# Minimum direct gap, electron affinity and ionisation energy of films with (010) faces from calculation

I ran HSE06@PBE calculations in GPAW for 12 films with (010) faces, and the table gives the minimum direct gap, electron affinity and ionisation energy that came out of them. The crystal structures used here had already been relaxed with PBE.

| crystal | crystal structure | film | minimum direct gap (eV) | electron affinity (eV) | ionisation energy (eV) |
|---|---|---|---|---|---|
| SiGeO4(010) | P2_1/c | 10.9 Å | 4.578 | 5.175 | 9.752 |
| BaF2(010) | Pnma | 8.2 Å | 7.757 | 0.859 | 8.615 |
| ZnWO4(010) | P2/c | 17.5 Å | 4.799 | 3.720 | 8.473 |
| SiO2(010) | Cc | 8.8 Å | 3.547 | 4.407 | 7.952 |
| Zn3CdHg2Se6(010) | Cm | 19.0 Å | 1.347 | 4.684 | 6.031 |
| AlGa4As5(010) | Cm | 4.1 Å | 2.400 | 3.412 | 5.705 |
| Li2PdO2(010) | Immm | 5.7 Å | 3.286 | 2.649 | 5.556 |
| RbAlO2(010) | Pna2_1 | 4.0 Å | 3.767 | 1.728 | 5.495 |
| SnPb2S3(010) | P2_1/m | 4.2 Å | 2.338 | 3.039 | 5.275 |
| GeSnTeS(010) | Cm | 8.4 Å | 1.473 | 3.709 | 5.030 |
| SiGe5(010) | Imm2 | 18.2 Å, H-capped | 1.420 | 3.632 | 4.660 |
| Si2Ge3Sn(010) | Imm2 | 18.4 Å, H-capped | 1.065 | 3.514 | 4.467 |

A higher ionisation energy usually goes with a larger minimum direct gap here. The tendency does not hold for Zn3CdHg2Se6(010) and RbAlO2(010). The ionisation energy of Zn3CdHg2Se6(010) is 6.031 eV and that of RbAlO2(010) is 5.495 eV, but the minimum direct gap of Zn3CdHg2Se6(010), 1.347 eV, is smaller than the 3.767 eV of RbAlO2(010).

The 3 crystals that contain tin have a mean ionisation energy of 4.924 eV, the others one of 6.915 eV. I find almost the same ionisation energy for BaF2(010) and ZnWO4(010), 8.615 eV against 8.473 eV, while the minimum direct gap differs clearly: 7.757 eV against 4.799 eV.